# Point defects in crystals that contain nitrogen: maximum gap near the Fermi level, maximum atomic spin moment and defect formation energy

The table below lists the maximum gap near the Fermi level, maximum atomic spin moment and defect formation energy of 6 point defects in crystals that contain nitrogen, all calculated with PBEsol in GPAW.

```
crystal    crystal structure                               defect  max. gap near the Fermi level (eV)  max. spin moment of an atom (μB)  defect formation energy (eV)
Mg2SiSnN4                I-4  Mg-on-Sn antisite, cell of 32 atoms                               2.026                             0.113                          2.16
Sr2BBrN2                R-3m         Sr vacancy, cell of 23 atoms                               2.326                             0.162                          6.61
AlBN2                  P-4m2          B vacancy, cell of 63 atoms                               2.779                             0.188                          6.96
Ge3N4                  I-43d     N interstitial, cell of 29 atoms                               0.360                             0.168                          4.20
Si2CN4                  Aea2    N-on-C antisite, cell of 28 atoms                               1.238                             0.155                          2.54
AlN                 wurtzite          N vacancy, cell of 35 atoms                               2.728                             0.051                          3.08
```

Looking at the defect formation energy, the values span from 2.16 eV for the Mg-on-Sn antisite in Mg2SiSnN4 to 6.96 eV for the B vacancy in AlBN2. Crystals with a higher defect formation energy mostly have a larger maximum atomic spin moment as well, although the trend is not strict. The tendency does not hold for the Sr vacancy in Sr2BBrN2 and the N interstitial in Ge3N4. Although the defect formation energy of the Sr vacancy in Sr2BBrN2 is higher (6.61 eV against 4.20 eV), its maximum atomic spin moment is smaller than that of the N interstitial in Ge3N4 (0.162 μB against 0.168 μB).

These energies describe neutral defects, where atoms are exchanged with the pure elements.